## Calculated lattice parameter a and minimum optical phonon frequency of crystals of space group P3m1

Here we give the lattice parameter a and minimum optical phonon frequency of 14 crystals of space group P3m1. The values come from PBE+D3(BJ) calculations in SIESTA.

| crystal | a (Å) | min. optical phonon at Γ (cm⁻¹) |
|---|---|---|
| ZnCdHgS3 | 4.0503 | 27.7 |
| ZnHgSeS | 4.1204 | 28.1 |
| Cd2HgSeS2 | 4.2288 | 16.3 |
| Cd4SeS3 | 4.1703 | 24.2 |
| Mg2HgTe2Se | 4.4897 | 14.4 |
| ZnCdSeS | 4.0584 | 33.4 |
| AlGa3In2Sb6 | 4.4588 | 24.5 |
| LaLuO3 | 3.7774 | 100.8 |
| Cd2SeS | 4.2558 | 19.7 |
| GaInSbP | 4.2632 | 42.1 |
| ZnCdHgSe3 | 4.2606 | 20.1 |
| Al2SbAs | 4.1866 | 53.6 |
| Mg2SeS | 4.1200 | 57.9 |
| MgSnN2 | 3.4546 | 122.8 |

The table shows a trend. When the minimum optical phonon frequency is higher, the lattice parameter a is mostly smaller. Cd4SeS3 and GaInSbP are a counterexample. With 42.1 cm⁻¹ against 24.2 cm⁻¹, GaInSbP has the higher minimum optical phonon frequency. But its lattice parameter a is larger: 4.2632 Å, against 4.1703 Å for Cd4SeS3. The minimum optical phonon frequency averages 26.8 cm⁻¹ over the 8 crystals that contain selenium. Over the other crystals it averages 61.9 cm⁻¹. Of all crystals here, MgSnN2 has the highest minimum optical phonon frequency. Its value is 122.8 cm⁻¹. The lowest minimum optical phonon frequency belongs to Mg2HgTe2Se, with 14.4 cm⁻¹.